### The electronic permittivity and longitudinal speed of sound of crystals that contain germanium

Calculations with PBEsol in Quantum ESPRESSO supplied the electronic permittivity and longitudinal speed of sound for the 14 crystals that contain germanium listed here.

```
crystal             electronic relative permittivity  longitudinal speed of sound (km/s)
HfSiGe4N8 (R3m)                                7.327                               7.482
SiGe (zinc blende)                            15.069                               6.342
GeO2 (P4_12_12)                                2.971                               3.559
GeC (zinc blende)                              7.954                               8.099
ZnGeN2 (I-42d)                                 6.138                               7.159
SiGeO4 (Cmmm)                                  3.904                               9.562
ZrGeO4 (Cmmm)                                  4.975                               7.979
SiGeO4 (I4_1md)                                3.892                               9.468
GeSnS4 (I-4)                                   6.056                               2.950
Hf5GeN8 (Pm)                                   6.570                               4.730
SiGe5C6 (P31m)                                 7.875                               8.169
MgGeN2 (R-3m)                                  6.297                               8.556
SiGeS4 (I-4)                                   5.900                               4.041
Ge2SiN4 (spinel)                               6.369                               9.514
```

The longitudinal speed of sound ranges from 2.950 km/s for GeSnS4 to 9.562 km/s for SiGeO4 (Cmmm). Within this set, electronic permittivity and longitudinal speed of sound vary without an evident link.